### Calculated maximum gap near the Fermi level, change in volume per atom and distance to the site's neighbours for point defects in crystals that contain silicon

The table lists maximum gap near the Fermi level, change in volume per atom and distance to the site's neighbours for 7 point defects in crystals that contain silicon, all calculated with r2SCAN in VASP.

```
crystal    crystal structure                      defect  max. gap near the Fermi level (eV)  change in volume (%)  mean distance to neighbours (Å)
Mg2Si           antifluorite  Al-doped, cell of 48 atoms                                 0.4                -0.720                           2.6315
SiGe4                  I-4m2                    6.25% Al                                 0.5                 0.693                           2.4530
NiSi3P4                I-42m  As-doped, cell of 32 atoms                                 0.2                 0.789                           2.3595
SiGe2SnO8               C2/m                    4.17% Cl                                 2.3                 6.366                           2.3124
SiB3                    Imma   N-doped, cell of 32 atoms                                 0.9                -1.071                           1.8643
SiO2                  P3_221  Ga-doped, cell of 27 atoms                                 5.9                 3.401                           1.8135
Si5SnN8                   Pm                     12.5% O                                 1.0                 0.736                           1.6840
```

Where the maximum gap near the Fermi level was larger, the distance to the site's neighbours was mostly smaller. Against this tendency, Al-doped Mg2Si had a larger maximum gap near the Fermi level than As-doped NiSi3P4 (0.4 eV and 0.2 eV) but a larger distance to the site's neighbours (2.6315 Å and 2.3595 Å). The largest maximum gap near the Fermi level was found for Ga-doped SiO2, at 5.9 eV. The smallest maximum gap near the Fermi level was that of As-doped NiSi3P4, at 0.2 eV.